This section collects elastic constant C13, shear modulus and elastic constant C12 for 15 crystals of three elements. The values are results of LDA calculations carried out with VASP.

```
crystal           C13 (GPa)  shear modulus (GPa)  C12 (GPa)
Ta2VN3 (P-6)            157                185.1     240.63
YAlN2 (P-6m2)            87                 56.1     181.11
BeGeN2 (I-42d)          150                147.8     151.94
AlCuIr2 (P4/mmm)        223                111.3     134.50
Ag3AuS2 (R32)            45                  6.8      82.99
AgNO3 (R-3c)             56                 11.7      70.54
Ga2CS (P3m1)             34                 60.9      69.25
SrCaO2 (R-3m)            71                 72.3      65.87
MgHgSe2 (P-4m2)          47                 14.9      35.79
MgCdTe2 (P3m1)           29                 12.9      35.74
Cd3Te2Se (I-4m2)         43                 15.4      30.94
MgSn2Br6 (P-31m)         33                 11.4      29.26
Zn3Te2Se (I-4m2)         48                 26.9      29.24
HgCdTe2 (P-4m2)          41                 14.9      28.35
Li3PSe4 (I-42m)          30                  8.9      26.81
```

- When the crystals are compared pairwise, the one with the higher elastic constant C13 mostly has the higher elastic constant C12 too.
- Not every pair follows the rule. For Zn3Te2Se the elastic constant C13 is 48 GPa and for Ga2CS it is 34 GPa, yet the elastic constant C12 of Zn3Te2Se (29.24 GPa) is lower than that of Ga2CS (69.25 GPa).
- Of all entries, MgCdTe2 shows the lowest elastic constant C13, 29 GPa, and AlCuIr2 the highest, 223 GPa.
- The 4 crystals that contain nitrogen have a mean elastic constant C13 of 112 GPa, the others one of 59 GPa.